## Crystals of space group P-6m2: shear modulus, longitudinal speed of sound and Poisson's ratio

Calculations with PBEsol, performed in GPAW, provide the shear modulus, longitudinal speed of sound and Poisson's ratio of the 16 crystals of space group P-6m2 tabulated below. Mean atomic masses are also listed. They follow from the formula of each crystal rather than from the calculations.

| crystal | shear modulus (GPa) | longitudinal speed of sound (km/s) | Poisson's ratio | mean atomic mass (u) |
|---|---|---|---|---|
| CsSn2AsBr2 | 12 | 3.0 | 0.322 | 101 |
| RuMoGe | 101 | 6.1 | 0.325 | 90 |
| Y4As2Se3 | 23 | 4.2 | 0.331 | 82 |
| Y4AsPSe3 | 15 | 4.0 | 0.383 | 78 |
| TaMoC2 | 190 | 7.1 | 0.263 | 75 |
| VRuGe | 71 | 5.9 | 0.356 | 75 |
| LaLuO3 | 39 | 5.2 | 0.341 | 72 |
| KSnPBr2 | 8 | 3.3 | 0.360 | 70 |
| Y4As2S3 | 32 | 5.0 | 0.300 | 67 |
| Fe3Ge2 | 77 | 5.8 | 0.300 | 63 |
| MgCuSe2 | 14 | 4.2 | 0.395 | 61 |
| Na6BiSb | 12 | 3.3 | 0.243 | 59 |
| Ge3C | 40 | 5.1 | 0.304 | 57 |
| SrLiAs | 28 | 4.5 | 0.217 | 56 |
| TiMoSi2 | 88 | 7.2 | 0.282 | 50 |
| K2Be2SbAs | 27 | 4.7 | 0.204 | 49 |

The longitudinal speed of sound ranges from 3.0 km/s for CsSn2AsBr2 to 7.2 km/s for TiMoSi2. Crystals with a higher shear modulus tend to have a higher longitudinal speed of sound as well, although the relation is not strict.

Against this tendency, CsSn2AsBr2 has a higher shear modulus than KSnPBr2 (12 GPa and 8 GPa) but a lower longitudinal speed of sound (3.0 km/s and 3.3 km/s). Separating out the 3 crystals that contain molybdenum gives a mean longitudinal speed of sound of 6.8 km/s for this subset and 4.5 km/s for the others. The results say nothing about whether every crystal listed can be produced. Some of them are known only from calculations.